**Table of density of states near the Fermi level and defect formation energy for point defects in crystals that contain carbon**

All entries in the table come from PBE calculations in CP2K and give the density of states near the Fermi level and defect formation energy of 17 point defects in crystals that contain carbon.

| crystal | crystal structure | defect | DOS within 0.4 eV of the Fermi level (states/eV per atom) | defect formation energy (eV) |
|---|---|---|---|---|
| HfTi4C2N3 | Cm | N vacancy (site 1 of 3), cell of 29 atoms | 0.33 | 2.76 |
| Hf2TiC3 | P-3m1 | Hf vacancy, cell of 23 atoms | 0.29 | 9.49 |
| TaNb3C4 | P-6m2 | Ta-on-Nb antisite (site 2 of 2), cell of 32 atoms | 0.39 | -0.20 |
| W2C | Pbcn | N interstitial, cell of 25 atoms | 0.51 | 1.07 |
| Si7C | P-43m | C vacancy, cell of 31 atoms | 0.25 | 3.34 |
| TaWC | P3m1 | Ta vacancy, cell of 26 atoms | 0.44 | 4.38 |
| Zr2Hf3C2N3 | Cm | C vacancy (next to 5 Hf and 1 Zr), cell of 29 atoms | 0.25 | 2.07 |
| HfNbCN | R3m | Hf vacancy, cell of 27 atoms | 0.26 | 4.27 |
| TaC | rock salt | N interstitial, cell of 33 atoms | 0.29 | 3.81 |
| ZrTaC2 | R-3m | Ta vacancy, cell of 27 atoms | 0.26 | 6.59 |
| Si3C | P3m1 | Si vacancy (site 1 of 9), cell of 35 atoms | 0.24 | 3.07 |
| Hf4Al2CN | P-3m1 | B interstitial, cell of 33 atoms | 0.34 | 0.42 |
| HfTaC2 | R-3m | Ta vacancy, cell of 27 atoms | 0.23 | 6.38 |
| Ge3C | P3m1 | Ge vacancy (site 6 of 6), cell of 31 atoms | 0.19 | 0.52 |
| TaSi3SnC3 | Pmm2 | Sn interstitial, cell of 33 atoms | 0.14 | 0.05 |
| TiTa2Nb2C5 | Cm | Nb vacancy (site 2 of 2), cell of 29 atoms | 0.28 | 4.69 |
| TiMoC | P3m1 | Ti-on-Mo antisite, cell of 27 atoms | 0.63 | -0.60 |

Knowing the density of states near the Fermi level of a crystal here says little about its defect formation energy. The defect formation energy is highest for the Hf vacancy in Hf2TiC3, at 9.49 eV, and lowest for the Ti-on-Mo antisite in TiMoC, at -0.60 eV.